### The density of states near the Fermi level and distance to the site's neighbours of point defects in crystals that contain zirconium from calculation

For 11 point defects in crystals that contain zirconium, the density of states near the Fermi level and distance to the site's neighbours listed in the table are results of calculations carried out with VASP at the PBE level.

```
crystal     crystal structure                      defect  DOS within 0.4 eV of the Fermi level (states/eV per atom)  mean distance to neighbours (Å)
ZrTiC2                   R-3m                       25% P                                                      0.218                             2.59
ZrHfC2                 P4/mmm                       25% O                                                      0.229                             2.36
ZrTa2C3                  Pmmn                     16.7% N                                                      0.297                             2.30
Zr3HfSi8                 C222                     11.1% W                                                      0.298                             2.93
Zr4CN3                   R-3m                      25% Hf                                                      0.299                             2.26
Zr3Hf2TaN6               P3m1                    16.7% Nb                                                      0.322                             2.25
ZrN                 rock salt                     6.25% C                                                      0.324                             2.29
Zr4HfN5                  R-3m                       20% O                                                      0.349                             2.35
ZrHfTi2N4                Cmmm  Pb-doped, cell of 32 atoms                                                      0.414                             2.35
Zr6CN3                     R3   S-doped, cell of 30 atoms                                                      0.527                             2.48
Zr2Ni                  I4/mcm                      25% Pt                                                      1.188                             2.79
```

ZrTiC2 with 25% P has the lowest density of states near the Fermi level in the table, 0.218 states/eV per atom, whereas that of Zr2Ni with 25% Pt, 1.188 states/eV per atom, is the highest. The distances to the site's neighbours do not follow the densities of states near the Fermi level in any recognisable way across these crystals. The comparison of Zr3HfSi8 with 11.1% W and Zr4CN3 with 25% Hf is instructive: their densities of states near the Fermi level, 0.298 states/eV per atom and 0.299 states/eV per atom, nearly coincide, yet their distances to the site's neighbours of 2.93 Å and 2.26 Å are clearly apart.